For 11 films that contain selenium, the minimum direct gap, electron affinity and ionisation energy were calculated with r2SCAN+D3(BJ) in VASP. The results are listed in the table below. The crystal structures were relaxed beforehand with PBEsol.

| crystal | crystal structure | film | minimum direct gap (eV) | electron affinity (eV) | ionisation energy (eV) |
|---|---|---|---|---|---|
| Na2Li2TeSe(11-20) | R3m | 7.1 Å | 2.76 | 2.04 | 4.81 |
| MgSe(10-10) | wurtzite | 14.6 Å | 3.23 | 3.29 | 6.51 |
| Zn5TeSe2S2(100) | Imm2 | 8.0 Å | 2.00 | 3.44 | 5.44 |
| GaCuSe2(110) | I-42d | 4.0 Å | 2.18 | 3.61 | 5.72 |
| BaSeS3(001) | P2_1/m | 13.6 Å | 1.38 | 3.76 | 5.13 |
| CdSe(11-20) | wurtzite | 10.8 Å | 1.87 | 4.18 | 6.05 |
| Cd2HgSeS2(11-20) | P3m1 | 8.4 Å | 1.58 | 4.37 | 5.95 |
| Hg2TeSe(010) | Pmc2_1 | 7.7 Å | 0.64 | 4.44 | 5.08 |
| ZnHgSe2(10-10) | P6_3mc | 7.2 Å | 1.01 | 4.52 | 5.53 |
| ZnHg4Se5(11-20) | R3m | 8.5 Å | 1.01 | 4.58 | 5.59 |
| HgSe(110) | zinc blende | 10.9 Å | 0.54 | 4.90 | 5.44 |

MgSe(10-10) has the largest minimum direct gap in the table (3.23 eV). The smallest minimum direct gap is found for HgSe(110) (0.54 eV). In most of the table, where the minimum direct gap is larger, the electron affinity is smaller. ZnHg4Se5(11-20) and Hg2TeSe(010) run against this tendency. Although the minimum direct gap of ZnHg4Se5(11-20) is larger, 1.01 eV as against 0.64 eV, its electron affinity (4.58 eV) is larger than that of Hg2TeSe(010) (4.44 eV). Among the 5 crystals that contain mercury, the minimum direct gap averages 0.96 eV, and among the others it averages 2.24 eV.